Here are 9 crystals of space group Immm with their band gaps. The values come from r2SCAN calculations run in GPAW. The atomic positions and cells were relaxed with PBEsol first, and the calculations here were run on those structures. The mean atomic mass doesn't come out of the calculations at all. It is fixed by the formula.

| crystal | band gap (eV) | mean atomic mass (u) |
|---|---|---|
| YIn2N3 | 0.9 | 60 |
| Al2GaAs3 | 0.0 | 58 |
| HfTaB4 | 0.0 | 67 |
| Sc2TaNbO8 | 2.7 | 41 |
| YSc2N3 | 0.4 | 37 |
| Al2GaN3 | 3.4 | 28 |
| K2Au3 | 0.0 | 134 |
| Nb2VC3 | 0.0 | 45 |
| SiGeSn2O8 | 2.2 | 39 |

Crystals with a larger band gap mostly have a lower mean atomic mass, though not in every case. It doesn't hold for YIn2N3 and Nb2VC3. With 0.9 eV against 0.0 eV, YIn2N3 has the larger band gap of the two, yet its mean atomic mass (60 u) is higher than that of Nb2VC3 (45 u). Sc2TaNbO8 also goes against the trend when compared with YSc2N3. Its band gap is larger at 2.7 eV against 0.4 eV, while its mean atomic mass is higher at 41 u against 37 u.